## Table of density, effective electron mass and band gap for crystals that contain sulfur

This section reports density, effective electron mass and band gap of 9 crystals that contain sulfur, computed with PBEsol in VASP.

<table>
<tr><th>crystal</th><th>structure</th><th>density (g/cm³)</th><th>electron mass (mₑ)</th><th>band gap (eV)</th></tr>
<tr><td>Zn6Te2Se3S</td><td>P3m1</td><td>5.4</td><td>0.1</td><td>0.371</td></tr>
<tr><td>Zn5HgTe5S</td><td>Cm</td><td>6.1</td><td>0.1</td><td>0.461</td></tr>
<tr><td>MgCdSnS3</td><td>P3m1</td><td>4.8</td><td>0.3</td><td>0.516</td></tr>
<tr><td>Zn4TeSeS2</td><td>Amm2</td><td>5.0</td><td>0.1</td><td>0.753</td></tr>
<tr><td>Zr2HfSnS8</td><td>I-4</td><td>5.0</td><td>0.5</td><td>0.849</td></tr>
<tr><td>MgCd2SnS4</td><td>P3m1</td><td>4.0</td><td>0.8</td><td>1.020</td></tr>
<tr><td>Zn3Be2TeS4</td><td>R3m</td><td>4.2</td><td>0.2</td><td>1.382</td></tr>
<tr><td>NaAgH2S2</td><td>Pm</td><td>3.2</td><td>0.3</td><td>1.577</td></tr>
<tr><td>Cd2SeSO6</td><td>Pm</td><td>5.5</td><td>1.0</td><td>2.413</td></tr>
</table>

The largest band gap in the table belongs to Cd2SeSO6 (2.413 eV), the smallest to Zn6Te2Se3S (0.371 eV). A larger band gap mostly goes with a larger effective electron mass in this set. A counterexample is Zn3Be2TeS4 against Zr2HfSnS8: its band gap is larger (1.382 eV against 0.849 eV), but its effective electron mass of 0.2 mₑ is smaller than the 0.5 mₑ of Zr2HfSnS8. Another case: with band gap values of 1.577 eV for NaAgH2S2 and 1.020 eV for MgCd2SnS4, NaAgH2S2 has the larger band gap, while its effective electron mass of 0.3 mₑ is smaller than the value of 0.8 mₑ found for MgCd2SnS4. Band gaps calculated with PBEsol tend to be smaller than measured band gaps. Whether each of these crystals can be synthesised is not shown by calculations of this kind, and some are known only on paper.